The table lists distance to the site's neighbours, change in volume per atom and substitution energy for 13 point defects in crystals that contain chlorine, calculated with PET-OMat-S in UPET.

```
crystal    crystal structure                                                                defect  mean distance to neighbours (Å)  change in volume (%)  substitution energy (eV)
Y2PCl3                P4/mmm                                            Te-doped, cell of 24 atoms                             3.01                 3.200                    -0.799
Li6CoCl8               Fm-3m                                            Mg-doped, cell of 30 atoms                             2.51                -0.115                    -0.074
NaMnCl3                  R-3                                            Al-doped, cell of 30 atoms                             2.39                -0.405                     0.243
KAuCl4                P2_1/c                                            Pt-doped, cell of 24 atoms                             2.29                -0.810                     0.274
Mg4AsCl5               P-62m                                            Br-doped, cell of 30 atoms                             2.64                 1.507                     0.653
Mg2PCl                   R3m  Se-doped, +1.2% biaxial strain in the (0001) plane, cell of 28 atoms                             2.62                 2.631                     0.749
Sr2NCl                  R-3m                                            In-doped, cell of 28 atoms                             2.30                -0.831                     1.901
CsRb3ICl3              Pm-3m                                            Te-doped, cell of 32 atoms                             3.46                 0.500                     2.179
K3I2Cl                 P-3m1                                             S-doped, cell of 24 atoms                             3.29                -1.812                     2.212
Li3ClO                 Pm-3m                                            Se-doped, cell of 40 atoms                             2.68                 1.482                     2.268
YClO                  P4/nmm                                            Sr-doped, cell of 24 atoms                             2.50                 4.790                     2.476
Rb2TiCl6               Fm-3m                                            Ga-doped, cell of 36 atoms                             2.40                 0.466                     3.765
Li4AgCl5                R-3m                                            Hg-doped, cell of 30 atoms                             3.01                 4.579                     3.782
```

Of all entries, Hg-doped Li4AgCl5 reaches the highest substitution energy (3.782 eV), while Te-doped Y2PCl3 has the lowest (-0.799 eV). Knowing the change in volume per atom of an entry says little about its substitution energy in this table. These are neutral defects, and their energies use the pure elements as the source and sink of atoms.